## Surface energy, ionisation energy, band gap and mean nearest-neighbour distance of films with (11-20) faces that contain sulfur

Listed: 15 films with (11-20) faces that contain sulfur, with their surface energy, ionisation energy, band gap and mean nearest-neighbour distance from r2SCAN calculations in VASP.

| crystal | crystal structure | film | surface energy (J/m²) | ionisation energy (eV) | band gap (eV) | mean nearest-neighbour distance (Å) |
|---|---|---|---|---|---|---|
| Be4CdSe2S3(11-20) | R3m | 3.6 Å | 0.3 | 6.70 | 3.62 | 2.0772 |
| ZnS(11-20) | R3m | 3.8 Å | 0.4 | 6.40 | 3.49 | 2.2416 |
| CdZnS2(11-20) | R3m | 7.9 Å | 0.4 | 6.29 | 2.44 | 2.3394 |
| Cd2SeS(11-20) | P3m1 | 8.4 Å | 0.4 | 6.25 | 2.13 | 2.5274 |
| MgBeHgS3(11-20) | P3m1 | 3.9 Å | 0.2 | 6.17 | 2.86 | 2.2020 |
| MgHg2S3(11-20) | P3m1 | 8.2 Å | 0.3 | 6.11 | 1.68 | 2.4453 |
| Zn2TeS(11-20) | R3m | 8.1 Å | 0.3 | 5.74 | 2.33 | 2.3664 |
| Cd4Te2SeS(11-20) | R3m | 6.6 Å | 0.3 | 5.71 | 1.88 | 2.6387 |
| MgHg2Te2S(11-20) | P3m1 | 6.7 Å | 0.2 | 5.56 | 1.37 | 2.6026 |
| ZnPbS2(11-20) | R3m | 5.8 Å | 0.4 | 5.54 | 2.06 | 2.3964 |
| MgS2(11-20) | R-3m | 9.8 Å | 0.7 | 5.18 | 1.46 | 2.2275 |
| GeSnSeS(11-20) | R3m | 4.0 Å | 0.2 | 5.03 | 1.35 | 2.5400 |
| Pb2TeS(11-20) | R-3m | 8.7 Å | 0.3 | 4.82 | 1.43 | 2.8224 |
| SnPb4Te3S2(11-20) | R-3m | 8.8 Å | 0.2 | 4.80 | 1.26 | 2.8703 |
| KYS2(11-20) | R-3m | 6.1 Å | 0.9 | 4.46 | 2.19 | 2.7756 |

Range of the mean nearest-neighbour distance: from 2.0772 Å for Be4CdSe2S3(11-20) to 2.8703 Å for SnPb4Te3S2(11-20). Crystals with a higher ionisation energy mostly have a smaller mean nearest-neighbour distance. An exception: the ionisation energy of Cd2SeS(11-20) is higher than that of MgS2(11-20) (6.25 eV against 5.18 eV), but its mean nearest-neighbour distance is larger (2.5274 Å against 2.2275 Å).